The table lists Fermi velocity and mean nearest-neighbour distance for 9 crystals that contain tungsten, calculated with r2SCAN in the unnamed code.

| crystal | structure | mean Fermi velocity (×10⁵ m/s) | mean nearest-neighbour distance (Å) |
|---|---|---|---|
| WMo | Cmme | 7.78 | 2.7324 |
| TaWMo | P3m1 | 7.48 | 2.7546 |
| NbW | Cmmm | 7.26 | 2.7861 |
| TiTaW2 | Heusler | 5.50 | 2.7696 |
| ZrWSi2 | P-6m2 | 4.18 | 2.4591 |
| TiWPC | R3m | 4.06 | 2.2256 |
| HfWC2 | P-3m1 | 4.02 | 2.2544 |
| AlW2C | R-3m | 3.80 | 2.3086 |
| AlWN2 | P3m1 | 2.42 | 1.8940 |

Crystals with a higher Fermi velocity mostly have a larger mean nearest-neighbour distance. WMo departs from this. Its Fermi velocity is higher than that of NbW (7.78 ×10⁵ m/s against 7.26 ×10⁵ m/s), yet its mean nearest-neighbour distance is smaller (2.7324 Å against 2.7861 Å).

TiWPC is a further exception: its Fermi velocity is higher than that of AlW2C (4.06 ×10⁵ m/s against 3.80 ×10⁵ m/s), yet its mean nearest-neighbour distance is smaller (2.2256 Å against 2.3086 Å). The 3 crystals that contain carbon have a mean Fermi velocity of 3.96 ×10⁵ m/s, the others one of 5.77 ×10⁵ m/s.